Comparing crystals that contain molybdenum by volume per atom and density

For 10 crystals that contain molybdenum we calculated the volume per atom and density with PBEsol in VASP 6.6.1, and the results are in the table below. The mean atomic mass in the table comes straight from the formula, not from the calculations.

```json
[
  {"crystal": "MoS", "structure": "zinc blende", "volume per atom (Å³)": 18.37, "density (g/cm³)": 5.79, "mean atomic mass (u)": 64.0},
  {"crystal": "MoS", "structure": "wurtzite", "volume per atom (Å³)": 17.85, "density (g/cm³)": 5.95, "mean atomic mass (u)": 64.0},
  {"crystal": "Rb2MoF6", "structure": "Fm-3m", "volume per atom (Å³)": 17.81, "density (g/cm³)": 3.95, "mean atomic mass (u)": 42.3},
  {"crystal": "MoSe", "structure": "rock salt", "volume per atom (Å³)": 17.11, "density (g/cm³)": 8.49, "mean atomic mass (u)": 87.5},
  {"crystal": "NbWMo", "structure": "Fmm2", "volume per atom (Å³)": 16.08, "density (g/cm³)": 12.83, "mean atomic mass (u)": 124.2},
  {"crystal": "NbReMo", "structure": "Fmm2", "volume per atom (Å³)": 15.68, "density (g/cm³)": 13.24, "mean atomic mass (u)": 125.0},
  {"crystal": "MoSi2", "structure": "C2/m", "volume per atom (Å³)": 15.03, "density (g/cm³)": 5.60, "mean atomic mass (u)": 50.7},
  {"crystal": "MoS", "structure": "rock salt", "volume per atom (Å³)": 14.69, "density (g/cm³)": 7.24, "mean atomic mass (u)": 64.0},
  {"crystal": "Mo2C", "structure": "Pbcn", "volume per atom (Å³)": 12.21, "density (g/cm³)": 9.24, "mean atomic mass (u)": 68.0},
  {"crystal": "MoBi", "structure": "WC type", "volume per atom (Å³)": 10.63, "density (g/cm³)": 23.82, "mean atomic mass (u)": 152.5}
]
```

MoBi comes out with the highest density, at 23.82 g/cm³, while Rb2MoF6 has the lowest density, at 3.95 g/cm³. There is a rough trend that the density is higher where the mean atomic mass is higher.

MoSe and Mo2C go the other way. Although the mean atomic mass of MoSe (87.5 u) is higher than that of Mo2C (68.0 u), the density of MoSe (8.49 g/cm³) is lower than that of Mo2C (9.24 g/cm³). With a volume per atom of 17.11 Å³ against 12.21 Å³ for Mo2C, the atoms of MoSe are spread out enough to make it the less dense of the two, despite their higher mass.